The table below lists the onset of strong absorption, reflectance at 589 nm and median optical transition energy of 6 crystals that contain zirconium, as calculated with r2SCAN (shifted to the HSE06 gap) in VASP. Some of these crystals exist only on paper, and calculations like these cannot show whether all of them can be made.

\begin{tabular}{lrrrr}
\hline
crystal & structure & onset of absorption above 10 per μm (eV) & reflectance at 589 nm (\%) & median optical transition energy (eV) \\
\hline
SrCaZr2O6 & P4/mmm & 5.8 & 11.1 & 9.8 \\
Ba2ZrHfO6 & P4/mmm & 5.8 & 11.8 & 10.4 \\
Ca2ZrTiO6 & P4/mmm & 4.7 & 12.8 & 8.6 \\
ZrSnPb2O6 & P4/mmm & 4.5 & 17.0 & 7.2 \\
Ba2ZrTiO6 & P4/mmm & 4.4 & 14.3 & 9.2 \\
PbZrO3 & cubic perovskite & 4.1 & 18.1 & 7.0 \\
\hline
\end{tabular}

The two properties tend to move in opposite directions: where the onset of strong absorption is higher, the reflectance at 589 nm is usually lower. The comparison between ZrSnPb2O6 and Ba2ZrTiO6 departs from this pattern, since ZrSnPb2O6 has the higher onset of strong absorption, 4.5 eV against 4.4 eV, while its reflectance at 589 nm is higher, 17.0 % against 14.3 %.